**Arsenic-doped crystals: change in volume per atom and distance to the site's neighbours**

Here we collect the change in volume per atom and distance to the site's neighbours of 11 arsenic-doped crystals. The values come from calculations with PBEsol, run in the unnamed plane-wave code.

| crystal | crystal structure | defect | change in volume (%) | mean distance to neighbours (Å) |
|---|---|---|---|---|
| Bi2SeO2 | I4/mmm | As-doped, cell of 45 atoms | -0.7 | 1.9667 |
| Cu3PSe4 | I-42m | As-doped, cell of 32 atoms | 1.2 | 2.4351 |
| YCo2Ge2 | I4/mmm | As-doped, cell of 25 atoms | -0.1 | 2.3487 |
| PbSe2 | I4/mcm | As-doped, cell of 24 atoms | -0.4 | 2.3988 |
| Pb3SeS2 | I4/mmm | As-doped, cell of 30 atoms | -0.2 | 2.9520 |
| ZnS | zinc blende | As-doped, cell of 54 atoms | 1.4 | 2.5114 |
| Si6Ge3Sn | Imm2 | As-doped, cell of 30 atoms | 0.2 | 2.4538 |
| Ba3ZnN2O | P4/mmm | As-doped, cell of 28 atoms | 4.7 | 2.1774 |
| TiSiGe | F222 | As-doped, cell of 36 atoms | 0.4 | 2.7387 |
| SnPb4Se5 | R-3m | As-doped, cell of 40 atoms | -0.7 | 2.9589 |
| Ir | fcc | As-doped, cell of 36 atoms | 0.3 | 2.7275 |

In this set, the change in volume per atom does not follow the distance to the site's neighbours in any clear way. The 3 crystals that contain lead have a mean change in volume per atom of -0.4 %. The others have a mean of 0.9 %.